Calculated formation energy and maximum zone-centre phonon frequency without LO shift of 8 crystals that contain hafnium. Method PBE, program VASP. The mean atomic mass is not calculated but taken from the formula.

| crystal | structure | mean atomic mass (u) | formation energy (eV/atom) | max. phonon at Γ, no LO shift (cm⁻¹) |
|---|---|---|---|---|
| HfCuSb | half-Heusler | 121.27 | 0.2758 | 166.60 |
| HfMo | Cmmm | 137.22 | 0.0819 | 169.30 |
| ZrHfCo4Si4 | C2/m | 61.78 | −0.7866 | 506.94 |
| Sr2HfPbO6 | P4/mmm | 65.69 | −2.4816 | 730.76 |
| HfTiO4 | I4_1/amd | 48.39 | −3.0985 | 891.05 |
| HfO2 | Pnma | 70.16 | −3.4289 | 680.58 |
| Zr3HfO8 | P2 | 48.35 | −3.4606 | 748.14 |
| HfO2 | Pca2_1 | 70.16 | −3.5415 | 719.93 |

Formation energy is highest for HfCuSb (0.2758 eV/atom) and lowest for HfO2 (Pca2_1) (−3.5415 eV/atom). Where maximum zone-centre phonon frequency without LO shift is higher, formation energy is mostly lower. For HfTiO4 the maximum zone-centre phonon frequency without LO shift is higher than for HfO2 (Pca2_1) (891.05 cm⁻¹, 719.93 cm⁻¹), but the formation energy is higher (−3.0985 eV/atom, −3.5415 eV/atom). A further exception: although the maximum zone-centre phonon frequency without LO shift of Sr2HfPbO6 (730.76 cm⁻¹) is higher than that of HfO2 (Pnma) (680.58 cm⁻¹), the formation energy of Sr2HfPbO6 (−2.4816 eV/atom) is higher than that of HfO2 (Pnma) (−3.4289 eV/atom). Averaged over the 5 crystals that contain oxygen, formation energy is −3.2022 eV/atom. The remaining crystals average −0.1430 eV/atom.